The table lists maximum atomic spin moment and ionisation energy for 8 sheets that contain chromium, calculated with r2SCAN in VASP. All structures were relaxed with PBEsol before these calculations.

```
crystal,max. spin moment of an atom (μB),ionisation energy (eV)
CrGeTe3,3.244,5.05
TiCrCl6,3.096,5.59
CrAgP2Se6,2.982,5.61
CrPS4,2.948,6.08
CrCoS2Br2,2.991,6.22
CrSBr,3.000,6.40
VCrCl6,2.954,6.59
CrCl3,2.893,7.28
```

Crystals with a higher ionisation energy tend to have a smaller maximum atomic spin moment. Compare CrSBr with CrAgP2Se6: the ionisation energy of CrSBr is higher at 6.40 eV (against 5.61 eV), but its maximum atomic spin moment of 3.000 μB is larger than the 2.982 μB of CrAgP2Se6. Averaged over the 3 crystals that contain chlorine, the ionisation energy is 6.49 eV. The others average 5.87 eV.